I ran PBEsol calculations in VASP for 10 crystals that contain caesium. The table gives their band gap and volume per atom. The band gaps here are from PBEsol. Those are usually smaller than what is measured.

```
crystal,structure,band gap (eV),volume per atom (Å³)
Cs4H3F,Pm-3m,2.0,29.0
CsPd2O3,R-3m,0.5,18.4
CsRu2O6,Fd-3m,0.0,14.2
CsKAgSbCl6,F-43m,1.1,29.1
Cs3AgS,P6_3/mmc,1.7,51.6
CsBa,C2/m,0.0,76.6
Cs2LiInI6,P4/mmm,0.0,41.0
CsHfF3,cubic perovskite,0.0,16.8
CsRbPb2F6,P4/mmm,2.7,22.0
CsClO4,F-43m,5.5,20.2
```

There is no clear link between band gap and volume per atom among these crystals. For the 3 crystals that contain oxygen, I get a mean volume per atom of 17.6 Å³. The remaining ones give 38.0 Å³. For volume per atom, CsBa is at the top with 76.6 Å³. CsRu2O6 is at the bottom with 14.2 Å³.